Crystals that contain yttrium and their calculated elastic constant C12 and electronic permittivity

This table reports calculated elastic constant C12 and electronic permittivity for 9 crystals that contain yttrium. The calculations used PBEsol in VASP 6.6.1.

| crystal | structure | C12 (GPa) | electronic relative permittivity |
|---|---|---|---|
| Y2MgS4 | spinel | 55.8 | 5.6 |
| YAl2InO6 | P-3m1 | 135.3 | 3.9 |
| YScAl2O6 | P4/mmm | 122.7 | 5.5 |
| YScInN3 | P3m1 | 113.3 | 9.4 |
| LaYS3 | P3m1 | 70.2 | 7.4 |
| YTaSiGeO8 | I-4 | 204.1 | 4.8 |
| YGaO3 | cubic perovskite | 119.9 | 5.0 |
| LuYScAlO6 | R3 | 152.9 | 4.3 |
| YbYAl2O6 | P-3m1 | 128.3 | 3.8 |

Across the table, electronic permittivity and elastic constant C12 tend to run in opposite directions: crystals with a higher electronic permittivity mostly have a lower elastic constant C12. The tendency does not hold for YTaSiGeO8 relative to YbYAl2O6: with 4.8 against 3.8, YTaSiGeO8 has the higher electronic permittivity, but its elastic constant C12 of 204.1 GPa is higher than that of YbYAl2O6, 128.3 GPa. With 9.4, YScInN3 shows the highest electronic permittivity of the crystals listed, whereas YbYAl2O6 shows the lowest electronic permittivity, 3.8.